### Maximum atomic spin moments of crystals of two elements, calculated values

The following table gives the maximum atomic spin moments for 11 crystals of two elements. These values come from PBE calculations carried out in SIESTA. The geometries entering these calculations had been relaxed with PBEsol. Mean atomic masses are obtained from the formula and are not results of the calculations.

<table>
<tr><th>crystal</th><th>mean atomic mass (u)</th><th>max. spin moment of an atom (μB)</th></tr>
<tr><td>NiAg (CsCl type)</td><td>83.28</td><td>0.212</td></tr>
<tr><td>Fe4P (Pm-3m)</td><td>50.87</td><td>3.209</td></tr>
<tr><td>FeCo4 (C2/m)</td><td>58.32</td><td>2.588</td></tr>
<tr><td>CrSb2 (Pnnm)</td><td>98.51</td><td>2.225</td></tr>
<tr><td>IrRu (Cmmm)</td><td>146.64</td><td>0.684</td></tr>
<tr><td>Mn2O3 (Ia-3)</td><td>31.57</td><td>3.812</td></tr>
<tr><td>FeNi (CsCl type)</td><td>57.27</td><td>2.816</td></tr>
<tr><td>ZrMn2 (cubic Laves)</td><td>67.03</td><td>0.843</td></tr>
<tr><td>Co2Cu (P2/m)</td><td>60.47</td><td>1.647</td></tr>
<tr><td>Fe3Ni5 (Amm2)</td><td>57.62</td><td>2.608</td></tr>
<tr><td>Fe4N (Pm-3m)</td><td>47.48</td><td>2.913</td></tr>
</table>

Crystals with a higher mean atomic mass tend to have a smaller maximum atomic spin moment. CrSb2 departs from this trend. Its mean atomic mass is higher than that of ZrMn2 (98.51 u against 67.03 u), yet its maximum atomic spin moment is larger (2.225 μB against 0.843 μB). Values of the maximum atomic spin moment lie between 0.212 μB, for NiAg, and 3.812 μB, for Mn2O3.